This table reports calculated elastic constant C11, volume per atom and transverse speed of sound for 16 crystals of three elements. The calculations used MACE-MPA-0 in MACE.

```
crystal    structure  C11 (GPa)  volume per atom (Å³)  transverse speed of sound (km/s)
CrMo2N3          R-3        624                  9.45                             4.809
CoAgSn2        P-3m1        112                 20.09                             1.985
Ta2MoN3           P3        374                 11.13                             2.348
TiNb3Co8       P-4m2        312                 12.71                             2.796
Li2MgPb     P6_3/mmc         65                 22.72                             2.019
ZrSnTe        P4/nmm        135                 24.44                             2.525
AlIn3N4         R-3m        325                 11.84                             3.630
Ti2FeRu       P4/mmm        389                 13.84                             3.693
Fe2Ni3Pt3       P4mm        318                 13.23                             2.662
CaMgS2          R-3m        119                 20.46                             4.018
RbBiO2          R-3m        121                 19.30                             2.215
Y3ScO          Pm-3m        104                 23.45                             3.090
Y4AlN5          R-3m        291                 13.50                             3.926
Y2CO            R-3m        252                 15.58                             3.725
Al2BiAs        P-4m2         76                 27.84                             2.014
Ta2Al3Ni        R-3m        343                 14.79                             3.473
```

- Crystals with a higher elastic constant C11 tend to have a smaller volume per atom.
- The tendency does not hold for ZrSnTe relative to CoAgSn2: with 135 GPa against 112 GPa, ZrSnTe has the higher elastic constant C11, but its volume per atom of 24.44 Å³ is larger than that of CoAgSn2, 20.09 Å³.
- Among the entries, the highest elastic constant C11 belongs to CrMo2N3, at 624 GPa, and the lowest to Li2MgPb, at 65 GPa.